# Shear modulus, bulk modulus and density in crystals of four elements

Calculations with PET-OMAD-S in UPET 0.3.1 give the shear modulus, bulk modulus and density shown here. The set holds 10 crystals of four elements.

```
crystal     structure  shear modulus (GPa)  bulk modulus (GPa)  density (g/cm³)
W2MoSi4Ge2       Fmm2                  155              201.68             9.60
TiAlWC          P-6m2                  111              169.21             8.53
La2AlPtGe2       Imm2                   35               80.33             7.83
Li4Ag2PbBi        R3m                   15               43.54             7.37
Ga2In2AsN3         Pm                   41              112.87             6.36
ZnHgSiSe4         I-4                   20               39.53             6.00
Ga6Sb2AsP3         C2                   37               64.22             4.97
AlGa2In3P6       P31m                   34               70.62             4.23
Li2AlGa2As       P3m1                   25               51.61             4.01
AlGa2AsP2        P3m1                   41               74.72             3.99
```

Bulk modulus spans from 39.53 GPa for ZnHgSiSe4 to 201.68 GPa for W2MoSi4Ge2. So W2MoSi4Ge2 has the highest bulk modulus and ZnHgSiSe4 the lowest bulk modulus. In most cases, the shear modulus is higher when the bulk modulus is higher. This is a tendency, not a law. Take La2AlPtGe2 and Ga6Sb2AsP3. La2AlPtGe2 has the higher bulk modulus, 80.33 GPa against 64.22 GPa. But its shear modulus is lower, 35 GPa against 37 GPa.